**Calculated values for point defects in crystals that contain manganese, density of states near the Fermi level and maximum atomic spin moment**

This memo covers 9 point defects in crystals that contain manganese. Their density of states near the Fermi level and maximum atomic spin moment come from PBEsol calculations run in the unnamed code and are given in the table that follows.

```
crystal     crystal structure                                             defect  DOS within 0.4 eV of the Fermi level (states/eV per atom)  max. spin moment of an atom (μB)
MnPt5P                 P4/mmm                         Au-doped, cell of 28 atoms                                                       0.40                              3.98
Mn2PdIr                  C2/m                       Mn vacancy, cell of 31 atoms                                                       0.96                              3.19
MnP                      Pnma                       Mn vacancy, cell of 31 atoms                                                       0.73                              1.36
Mn2Ge                P6_3/mmc                                           8.33% As                                                       0.96                              2.12
MnFe3                  P4/mmm                Fe-on-Mn antisite, cell of 32 atoms                                                       1.07                              2.33
MnAl2FeRh4             P4/mmm  Mn-on-Al antisite (site 2 of 2), cell of 32 atoms                                                       0.53                              3.64
MnNi9Pt2                 Cmmm         Ni vacancy (site 1 of 4), cell of 23 atoms                                                       1.36                              3.21
MnAl                   P4/mmm                                             25% Ga                                                       0.58                              2.33
MnPt3              Cu3Au type                                             25% Co                                                       1.00                              3.76
```

Of the crystals listed, the Ni vacancy in MnNi9Pt2 has the highest density of states near the Fermi level (1.36 states/eV per atom) and Au-doped MnPt5P has the lowest density of states near the Fermi level (0.40 states/eV per atom). The maximum atomic spin moment and the density of states near the Fermi level of these crystals do not follow each other in any clear way.